Calculations with PBE in SIESTA supply the density of states near the Fermi level and surface energy of the 13 films with (001) faces gathered in the following table.

```
crystal	crystal structure	film	DOS within 0.2 eV of the Fermi level (states/eV per atom)	surface energy (J/m²)
MnFe2Co2(001)	C2/m	9.1 Å	0.95	2.9
NbV2Si6(001)	C222	12.9 Å	0.65	2.3
Ta3Si4Ge2(001)	C2	13.3 Å	0.64	2.0
TiSi2(001)	Cmcm	3.6 Å	0.74	1.8
NiRuSiGe(001)	P2_1/m	19.4 Å	0.39	1.6
VO2(001)	rutile	4.3 Å	0.37	1.5
VC(001)	rock salt	8.3 Å	0.60	1.3
NiCu2Sn(001)	Cmcm	8.6 Å	0.51	1.2
Ti2Sb(001)	I4/mmm	14.8 Å	0.94	1.0
CaSi(001)	Cmcm	3.9 Å	1.25	0.9
SrSi(001)	Cmcm	8.1 Å	0.64	0.7
BaNi2As2(001)	C2/m	7.9 Å	0.51	0.7
PdBi2(001)	C2/m	22.4 Å	0.44	0.5
```

Of the crystals listed, CaSi(001) has the highest density of states near the Fermi level, 1.25 states/eV per atom, and VO2(001) the lowest, 0.37 states/eV per atom. Within this set, knowing the density of states near the Fermi level gives no clear indication of the surface energy. Similar in density of states near the Fermi level (0.95 states/eV per atom and 0.94 states/eV per atom), the crystals MnFe2Co2(001) and Ti2Sb(001) nonetheless differ markedly in surface energy, at 2.9 J/m² and 1.0 J/m².